Below are 13 crystals of space group P3m1 that contain sulfur. For each one, MACE calculations at the MACE-MPA-0 level give the Young's modulus and elastic constant C11 shown.

```
crystal,Young's modulus (GPa),C11 (GPa)
Mn2HgS3,30.79,63
Cd3HgTe2S2,35.72,57
Cd6TeSe4S,36.20,58
Hg4SeS3,38.00,65
Mg4Te2SeS,39.97,65
Mg3Hg5SeS7,41.53,72
Mg6TeSe3S2,44.50,71
LaGd3S6,48.41,96
MgZnHgS3,54.13,87
Zn6Cd2Se3S5,57.88,89
Zn4TeSeS2,60.32,85
Zn5Hg3S8,63.07,90
Zn6TeS5,68.38,96
```

You can see a tendency for the Young's modulus to be higher where the elastic constant C11 is higher. LaGd3S6 and Zn4TeSeS2 go against the tendency. The elastic constant C11 of LaGd3S6 is higher (96 GPa, compared with 85 GPa), and still its Young's modulus is lower: 48.41 GPa compared with 60.32 GPa. If you average the Young's modulus over the 5 crystals that contain zinc, you get 60.76 GPa. For the remaining crystals you get 39.39 GPa.